Calculations with r2SCAN in the unnamed plane-wave code supplied the work function and density of states near the Fermi level for the 11 films that contain tin listed here. Relaxation of the crystal structures preceded these calculations and was carried out with PBEsol.

| crystal | crystal structure | film | work function (eV) | DOS within 0.2 eV of the Fermi level (states/eV per atom) |
|---|---|---|---|---|
| Si2Ge4Sn3C(100) | Imm2 | 6.0 Å | 4.7 | 0.237 |
| CuSn4(110) | Ccce | 5.6 Å | 4.4 | 0.373 |
| SnTeSe(11-20) | P3m1 | 10.3 Å | 4.9 | 0.388 |
| PdPtSn8(100) | C222 | 9.6 Å | 4.4 | 0.396 |
| CuAgSn(001) | I4/mmm | 13.3 Å | 4.6 | 0.428 |
| WGeSn(100) | C2/m | 17.3 Å | 4.5 | 0.490 |
| MnNi2Sn(110) | Heusler | 8.4 Å | 4.5 | 0.569 |
| InAgSn(010) | Amm2 | 3.5 Å | 4.1 | 0.590 |
| ScVSn2(100) | Pmn2_1 | 6.4 Å | 3.8 | 0.639 |
| CoAgSn2(100) | Pmn2_1 | 3.9 Å | 4.0 | 0.695 |
| HfSn2(0001) | P6_222 | 5.1 Å | 3.9 | 0.735 |

Broadly speaking, density of states near the Fermi level and work function move in opposite directions in this table. The tendency does not hold everywhere. For CuAgSn(001), the density of states near the Fermi level is 0.428 states/eV per atom, above the 0.373 states/eV per atom of CuSn4(110), but the work function of CuAgSn(001), 4.6 eV, is larger than that of CuSn4(110), 4.4 eV. The spread in density of states near the Fermi level is bounded by Si2Ge4Sn3C(100), at 0.237 states/eV per atom, and HfSn2(0001), at 0.735 states/eV per atom.